**Computed band gaps across crystals of space group Pmm2**

The table lists the band gaps of 12 crystals of space group Pmm2, calculated with TASK in GPAW 26.7.0. The crystal structures had been relaxed beforehand with PBEsol. Mean atomic masses are given for reference and follow from the formulae.

```
crystal      band gap (eV)  mean atomic mass (u)
SrCdAsBr             0.802                    89
AlInAsP              2.093                    62
SrCdAsCl             0.000                    78
AlGaAsP              2.116                    51
BaSrHfTiO6           3.513                    55
CdHgTeSe             0.732                   130
Sr2ZrTiO6            3.507                    41
Ba3SrSn4O12          2.607                    58
GaInAsP              1.423                    73
MgHgTeSe             1.558                   108
Ba3CdSn4O12          2.411                    60
ZnHgTeSe             0.844                   118
```

As a tendency, a higher mean atomic mass goes with a smaller band gap. For ZnHgTeSe and SrCdAsCl the order is different: ZnHgTeSe has the higher mean atomic mass (118 u versus 78 u), while its band gap (0.844 eV) is larger than that of SrCdAsCl (0.000 eV). Ba3SrSn4O12 relative to AlGaAsP is a further case. Its mean atomic mass is higher (58 u and 51 u respectively), whereas its band gap is larger (2.607 eV and 2.116 eV respectively). The largest band gap belongs to BaSrHfTiO6 and the smallest band gap to SrCdAsCl. Of the entries, 4 contain oxygen. Their mean band gap is 3.010 eV, compared with 1.196 eV for the others.